Listed below are 15 crystals of space group F-43m that contain molybdenum together with their density, elastic constant C44 and volume per atom, as calculated with MACE-MPA-0 in MACE 0.3.16.

```
crystal   density (g/cm³)  C44 (GPa)  volume per atom (Å³)
AlNiWMo             10.79       57.9                14.067
TaCo4Mo             11.44       76.5                12.401
TaIrWMo             16.90       91.8                16.036
TaRhWMo             14.70       86.5                15.921
TaNiWMo             14.22       78.0                15.163
InMo4S8              5.09       49.0                18.965
TaRuWMo             14.68       96.0                15.890
FeMo4Se8             6.65       37.9                20.576
AlCu2Mo              7.74       81.1                13.402
Co4WMo              11.89      105.5                12.000
InMo4Se8             6.62       35.9                21.825
AlMo4Se8             6.39       39.4                20.831
NbCo4Mo              9.48       69.5                12.398
TiCo4Mo              8.57       69.2                12.253
YTaMo4               9.90       56.6                18.273
```

As a rule, crystals with a higher density also tend to have a higher elastic constant C44, though the tendency is not strict. The tendency breaks down for AlNiWMo and AlCu2Mo: AlNiWMo has the higher density of the two (10.79 g/cm³ against 7.74 g/cm³), yet its elastic constant C44 (57.9 GPa) is lower than that of AlCu2Mo (81.1 GPa). Likewise, TaRhWMo and Co4WMo do not follow the general pattern: the density is higher for TaRhWMo (14.70 g/cm³) than for Co4WMo (11.89 g/cm³), while the elastic constant C44 is lower for TaRhWMo (86.5 GPa) than for Co4WMo (105.5 GPa). Averaged over the 3 crystals that contain selenium, the elastic constant C44 is 37.7 GPa, compared with 76.5 GPa for the remaining ones. Of the crystals in the table, Co4WMo has the highest elastic constant C44, at 105.5 GPa, and InMo4Se8 the lowest, at 35.9 GPa.